Using FLEUR with LDA, the densities of states near the Fermi level were calculated for 9 crystals of space group P3m1, and the results are collected below. The structures used here are those obtained from an earlier relaxation with rVV10. The mean atomic mass requires no calculation beyond the formula and is given for reference.

```
crystal     mean atomic mass (u)  DOS within 0.2 eV of the Fermi level (states/eV per atom)
In3Co2Au3                    132                                                      0.673
Re2TeS3                       99                                                      0.855
TaSi3Ge2C2                    54                                                      0.361
WSnSe2S2                      87                                                      0.276
Si3Ge2PbC2                    58                                                      0.175
TaReTeSe3                    122                                                      0.810
TaMoTeSe3                    107                                                      0.492
SiC                           20                                                      0.170
TaNbTeSe3                    106                                                      0.954
```

In terms of density of states near the Fermi level, TaNbTeSe3 (0.954 states/eV per atom) and SiC (0.170 states/eV per atom) mark the two ends of the range. A higher density of states near the Fermi level is, for the most part, accompanied by a higher mean atomic mass. TaNbTeSe3 and In3Co2Au3 run against this tendency. The density of states near the Fermi level of TaNbTeSe3 is higher (0.954 states/eV per atom against 0.673 states/eV per atom), yet its mean atomic mass is lower (106 u against 132 u). Of the crystals listed, 4 contain tellurium. Their mean density of states near the Fermi level is 0.778 states/eV per atom, while that of the others is 0.331 states/eV per atom.